## Computed formation energy, density and mean nearest-neighbour distance of crystals that contain tin

The table below lists the formation energy, density and mean nearest-neighbour distance of 13 crystals that contain tin, calculated with PBEsol in VASP. You do not need a calculation for the mean atomic mass: it is determined by the formula alone.

```
crystal,structure,formation energy (eV/atom),density (g/cm³),mean atomic mass (u),mean nearest-neighbour distance (Å)
Ni3Ag3Sn2,Amm2,0.02,10.0,92.1,2.66
SiSn3O8,C2/m,-1.97,6.4,42.7,1.90
Ga4GeSn3,I-42m,0.05,6.8,88.5,2.69
Hg4SnSe5,I4/mmm,-0.19,9.3,131.6,2.83
Ge5Sn,R32,0.25,6.8,80.3,2.93
Si6GeSn4C,P-4m2,0.37,4.5,60.7,2.41
AgAuSn2,Pmma,-0.11,10.0,135.6,2.81
CuAgSnBi,P3m1,0.03,9.5,124.8,2.69
Si2GeSnC,Cm,0.36,4.7,51.9,2.09
Si5Ge6Sn,P3m1,0.06,4.3,57.9,2.42
Sn3SeS2,I4/mmm,-0.45,5.6,83.2,2.86
Ru2SnPb3O9,P4/mmm,-1.15,9.5,72.4,2.13
Si11Sn,C222,0.22,3.7,35.6,2.49
```

Crystals with a higher mean atomic mass tend to have a larger mean nearest-neighbour distance as well. Not every pair fits. Take CuAgSnBi (mean atomic mass 124.8 u, mean nearest-neighbour distance 2.69 Å) and Ge5Sn (mean atomic mass 80.3 u, mean nearest-neighbour distance 2.93 Å): CuAgSnBi has the higher mean atomic mass, yet its mean nearest-neighbour distance is smaller.